Below, 10 gallium-doped crystals with their distance to the site's neighbours and substitution energy, each value calculated at the PBEsol level in VASP 6.6.1.

```
crystal     crystal structure                                                                defect  mean distance to neighbours (Å)  substitution energy (eV)
Ni3TeO6                    R3                                            Ga-doped, cell of 40 atoms                            2.022                     -1.81
HgPd                   P4/mmm                                            Ga-doped, cell of 32 atoms                            2.825                     -0.58
InAlSb2                 P-4m2  Ga-doped, −2.25% biaxial strain in the (001) plane, cell of 32 atoms                            2.649                      0.02
Cr2AlC               P6_3/mmc                                            Ga-doped, cell of 32 atoms                            2.721                      0.08
Al3Co              Cu3Au type                                            Ga-doped, cell of 32 atoms                            2.664                      0.22
Hf2ZnCuSi4              P-4m2                                            Ga-doped, cell of 32 atoms                            2.558                      0.29
SnSb                rock salt                                            Ga-doped, cell of 32 atoms                            2.965                      0.36
BaSi2                    Pnma                                            Ga-doped, cell of 24 atoms                            2.625                      0.50
Al3S4                   Fd-3m                                            Ga-doped, cell of 28 atoms                            2.555                      0.61
HfSiC2                    R3m                                            Ga-doped, cell of 28 atoms                            2.129                      1.63
```

The substitution energy of Ga-doped HfSiC2 is the highest in the set (1.63 eV), and that of Ga-doped Ni3TeO6 is the lowest (-1.81 eV). Distance to the site's neighbours and substitution energy show no clear relation in this table. 3 of the crystals contain silicon. Their mean substitution energy is 0.81 eV, compared with -0.16 eV for the rest. All defects are neutral. Energies refer to atoms exchanged with the pure elements.